### Calculated band gaps of crystals that contain tellurium

We calculated the band gaps of 8 crystals that contain tellurium with PBEsol, using Elk, and collect the results in the table below. The crystal structures used in these calculations had been relaxed beforehand with rev-vdW-DF2. The mean atomic mass listed in the table is not a calculated quantity but follows directly from the chemical formula.

```json
[
  {"crystal": "MoTeSe", "structure": "Pm", "band gap (eV)": 0.63, "mean atomic mass (u)": 100.84},
  {"crystal": "Mo4Te5S3", "structure": "Pm", "band gap (eV)": 0.52, "mean atomic mass (u)": 93.17},
  {"crystal": "Mo4Te2Se3S3", "structure": "Pm", "band gap (eV)": 0.66, "mean atomic mass (u)": 81.01},
  {"crystal": "Sc2Ge2Te5", "structure": "P-3m1", "band gap (eV)": 0.62, "mean atomic mass (u)": 97.02},
  {"crystal": "WMoTe3Se", "structure": "P3m1", "band gap (eV)": 0.62, "mean atomic mass (u)": 123.59},
  {"crystal": "NbW3Te8", "structure": "P-6m2", "band gap (eV)": 0.00, "mean atomic mass (u)": 138.77},
  {"crystal": "Ga2Ge2Te5", "structure": "P-3m1", "band gap (eV)": 0.00, "mean atomic mass (u)": 102.52},
  {"crystal": "PtSn4Te10", "structure": "P-3m1", "band gap (eV)": 0.00, "mean atomic mass (u)": 129.73}
]
```

The mean band gap is 0.61 eV among the 4 crystals that contain molybdenum and 0.15 eV among the remaining ones. The band gap and the mean atomic mass are inversely correlated: where the band gap is larger, the mean atomic mass is usually lower. For MoTeSe and Mo4Te5S3 the trend is reversed: MoTeSe has the larger band gap of the two (0.63 eV against 0.52 eV), while its mean atomic mass is higher (100.84 u against 93.17 u).